### Table of maximum gap near the Fermi level and maximum atomic spin moment for point defects in crystals that contain oxygen

For 11 point defects in crystals that contain oxygen, the maximum gap near the Fermi level and maximum atomic spin moment were calculated with PBEsol using SIESTA, and the results are given below. Prior to these calculations, all structures were relaxed with r2SCAN.

| crystal | crystal structure | defect | max. gap near the Fermi level (eV) | max. spin moment of an atom (μB) |
|---|---|---|---|---|
| MgMnO2 | P2_1/m | O interstitial, cell of 33 atoms | 1.002 | 4.327 |
| MnHO2 | P2_1/c | O vacancy (4-fold site), cell of 31 atoms | 0.487 | 4.170 |
| BSbO4 | I4_1/amd | 25% Mo | 1.428 | 0.695 |
| CaMo2PbO8 | I-4 | 3.12% Cl | 1.958 | 0.677 |
| SnSiO4 | Cmmm | Si vacancy, cell of 23 atoms | 2.079 | 0.550 |
| In2O3 | Ia-3 | In vacancy (site 1 of 2), cell of 39 atoms | 1.032 | 0.343 |
| Sc2Si2O7 | C2/m | 16.7% Pb | 3.159 | 0.253 |
| Ba2LaTaO6 | Pmm2 | La-on-Ba antisite, cell of 30 atoms | 2.450 | 0.250 |
| Mg2ZnO3 | P-3m1 | Zn vacancy, cell of 23 atoms | 3.474 | 0.234 |
| MgZnO2 | C2/m | Zn vacancy (site 1 of 2), cell of 23 atoms | 2.500 | 0.224 |
| BaO2 | I4/mmm | K-doped, cell of 24 atoms | 2.197 | 0.084 |

At the upper end of the range of maximum atomic spin moment lies the O interstitial in MgMnO2 with 4.327 μB. At the lower end lies K-doped BaO2 with 0.084 μB. For most crystals in the table, a larger maximum gap near the Fermi level is accompanied by a smaller maximum atomic spin moment. An exception to this tendency is Sc2Si2O7 with 16.7% Pb: its maximum gap near the Fermi level is larger than that of K-doped BaO2 (3.159 eV against 2.197 eV), yet its maximum atomic spin moment is larger (0.253 μB against 0.084 μB).